A table of minimum direct gaps for crystals that contain silicon

We calculated the minimum direct gaps of 8 crystals that contain silicon with r2SCAN in Quantum ESPRESSO, and the results are listed below. The atomic positions and cell shapes were relaxed in advance, using PBEsol. The mean atomic mass is included for reference and follows from the formula alone.

```
crystal     structure  minimum direct gap (eV)  mean atomic mass (u)
Si2CO6             C2                      7.0                 18.24
SiO2       P2_12_12_1                      6.1                 20.03
SiO2           P3_221                      6.7                 20.03
Si3N4          P6_3/m                      5.2                 20.04
TiSiO4           Cmmm                      1.6                 23.32
Sc2ZnSiO6      P2_1/c                      5.1                 27.94
ZnSiO3             Cm                      1.6                 28.29
Cs2SiP2          Ibam                      1.9                 71.17
```

Sc2ZnSiO6 and ZnSiO3 are almost twins in mean atomic mass (27.94 u and 28.29 u) but not in minimum direct gap, where they reach 5.1 eV and 1.6 eV. If you sort the crystals by mean atomic mass, the minimum direct gap generally falls as you go, if not at every single step. Not all crystals follow this pattern. The mean atomic mass is higher for Cs2SiP2 (71.17 u) than for TiSiO4 (23.32 u), whereas the minimum direct gap of Cs2SiP2 (1.9 eV) is larger than that of TiSiO4 (1.6 eV).